# Table of maximum zone-centre phonon frequency without LO shift, density and formation energy for crystals that contain sulfur

For 7 crystals that contain sulfur I computed the maximum zone-centre phonon frequency without LO shift, density and formation energy using PET-OMat-S as implemented in UPET. The values are collected below.

```
crystal,"max. phonon at Γ, no LO shift (cm⁻¹)",density (g/cm³),formation energy (eV/atom)
Y2MoGeS8 (I-4m2),491,3.299,-1.01
FeS2 (Pa-3),428,5.095,-0.52
Cd2BiAsS6 (P-31m),310,4.481,-0.19
Ga2S3 (Cc),388,3.415,-0.67
MgZnCd2S4 (Cm),332,3.854,-0.86
ZnCu2SnSe3S (Cm),288,5.253,-0.41
InCuSeS (Cc),285,5.122,-0.46
```

ZnCu2SnSe3S has the highest density in the table, 5.253 g/cm³, and Y2MoGeS8 the lowest, 3.299 g/cm³. As a rule, a higher formation energy goes with a higher density in this table. Cd2BiAsS6 does not fit this: its formation energy is higher than that of InCuSeS (-0.19 eV/atom against -0.46 eV/atom), yet its density is lower (4.481 g/cm³ against 5.122 g/cm³).